We calculated the gap between filled and empty levels and maximum atomic spin moment of 8 sulfur-doped crystals with r2SCAN, using VASP 6.6.1. The results are shown in the table below. Before these calculations, the crystal structures had been relaxed with PBEsol.

| crystal | crystal structure | defect | gap between filled and empty levels (eV) | max. spin moment of an atom (μB) |
|---|---|---|---|---|
| GdTaO4 | C2/c | S-doped, cell of 24 atoms | 3.76 | 6.75 |
| LiH2N | I-4 | S-doped, cell of 32 atoms | 1.55 | 0.27 |
| Mg3Br4F2 | I4/mmm | S-doped, cell of 36 atoms | 1.54 | 0.51 |
| Rb2ICl | P4/mmm | S-doped, cell of 32 atoms | 1.05 | 0.49 |
| Al3B5N8 | Cm | S-doped, cell of 32 atoms | 0.82 | 0.23 |
| LiCl | rock salt | S-doped, cell of 54 atoms | 0.00 | 0.47 |
| Sr2BBrN2 | R-3m | S-doped, cell of 24 atoms | 0.00 | 0.20 |
| Mg2PCl | P-6m2 | S-doped, cell of 32 atoms | 0.00 | 0.06 |

Of all the crystals in the table, S-doped GdTaO4 has the largest maximum atomic spin moment, at 6.75 μB, and S-doped Mg2PCl has the smallest maximum atomic spin moment, at 0.06 μB. The gap between filled and empty levels and the maximum atomic spin moment tend to go together here. In most cases, a crystal whose gap between filled and empty levels is larger also has a maximum atomic spin moment that is larger, although there can be exceptions. S-doped LiH2N does not follow this pattern. Its gap between filled and empty levels of 1.55 eV is larger than the 1.05 eV of S-doped Rb2ICl, yet its maximum atomic spin moment, 0.27 μB, is smaller than that of S-doped Rb2ICl (0.49 μB).